For 9 point defects in crystals that contain silicon, the maximum atomic spin moment and maximum gap near the Fermi level were calculated with PBE using GPAW, and the table gives the results. Structures come from a prior relaxation with r2SCAN.

| crystal | crystal structure | defect | max. spin moment of an atom (μB) | max. gap near the Fermi level (eV) |
|---|---|---|---|---|
| Hf2SiGeO8 | I-4 | Ta-doped, cell of 24 atoms | 0.711 | 3.3 |
| Si2GeO6 | C2 | Ge vacancy, cell of 35 atoms | 0.546 | 3.4 |
| MgSiO3 | R3c | Si vacancy, cell of 39 atoms | 0.328 | 5.4 |
| SiO2 | C2 | 6.25% N | 0.283 | 4.2 |
| Si5SnC6 | C2 | C interstitial, cell of 37 atoms | 0.260 | 1.0 |
| Si2GeN4 | Pm | Sb-doped, cell of 28 atoms | 0.170 | 1.6 |
| Si5GeN8 | Pm | 20% Ga | 0.167 | 3.5 |
| Si3Ge3N8 | R3 | Sb-doped, cell of 28 atoms | 0.164 | 1.3 |
| SiGeO4 | C2 | 12.5% Al | 0.148 | 4.1 |

The maximum atomic spin moment does not follow the maximum gap near the Fermi level in any clear way here. The 5 crystals that contain oxygen have a mean maximum gap near the Fermi level of 4.1 eV, the others one of 1.9 eV.